# The band gaps of crystals that contain indium from calculation

Using VASP 6.6.1 and DD-r2SCANH, we determined the band gaps of 13 crystals that contain indium. The table summarizes these results. Structural relaxation had been performed beforehand with r2SCAN. The mean atomic mass in the table was obtained directly from the formula and not from the calculations.

```
crystal     structure  band gap (eV)  mean atomic mass (u)
AlGa2InP4       P-42m            2.3                    51
In2S3          I4_1md            3.7                    65
In2Se3         I4_1md            2.9                    93
ScAl2InN4        P2/m            3.2                    34
Al2InP3         I-4m2            2.4                    44
AlGaInP3         Imm2            2.4                    51
Sc2AlInN4        Cmmm            2.0                    36
AlIn4As2P3        R3m            1.3                    73
Sc2GaIn2N5        R3m            2.1                    46
Sc2GaInN4        Cmmm            1.4                    41
ScInN2       I4_1/amd            2.5                    47
YSc2InN4         Cmmm            1.8                    44
Sc2In2BN5         R3m            1.9                    40
```

Of the crystals listed, In2S3 had the largest band gap (3.7 eV) and AlIn4As2P3 the smallest (1.3 eV). No clear relation between the band gap and the mean atomic mass was found in this table.